The 8 crystals of space group P6_3mc that contain sulfur in the following table are characterised by their lattice parameter a, static permittivity and minimum direct gap, each value being the result of a calculation with PBEsol in VASP.

```json
[
  {"crystal": "ZnBeS2", "a (Å)": 3.599, "static relative permittivity": 8.2, "minimum direct gap (eV)": 3.2},
  {"crystal": "MgS", "a (Å)": 4.008, "static relative permittivity": 6.7, "minimum direct gap (eV)": 3.3},
  {"crystal": "LiCSN", "a (Å)": 4.166, "static relative permittivity": 4.1, "minimum direct gap (eV)": 4.4},
  {"crystal": "CuCSN", "a (Å)": 3.762, "static relative permittivity": 5.7, "minimum direct gap (eV)": 2.3},
  {"crystal": "Mg2SeS", "a (Å)": 4.100, "static relative permittivity": 7.1, "minimum direct gap (eV)": 2.6},
  {"crystal": "Zn3SeS2", "a (Å)": 3.849, "static relative permittivity": 9.3, "minimum direct gap (eV)": 1.6},
  {"crystal": "ZnS", "a (Å)": 3.787, "static relative permittivity": 8.9, "minimum direct gap (eV)": 2.1},
  {"crystal": "Zn2SeS", "a (Å)": 3.883, "static relative permittivity": 9.6, "minimum direct gap (eV)": 1.4}
]
```

A tendency can be seen between the two properties, in that a larger minimum direct gap usually comes with a lower static permittivity. The tendency does not hold everywhere. Compared with CuCSN, ZnBeS2 has the larger minimum direct gap (3.2 eV against 2.3 eV) but a static permittivity that is higher, 8.2 against 5.7. The highest static permittivity in the table belongs to Zn2SeS and the lowest to LiCSN, the two values being 9.6 and 4.1. Grouping the crystals shows a mean static permittivity of 9.0 for the 4 that contain zinc, set against 5.9 for all the others.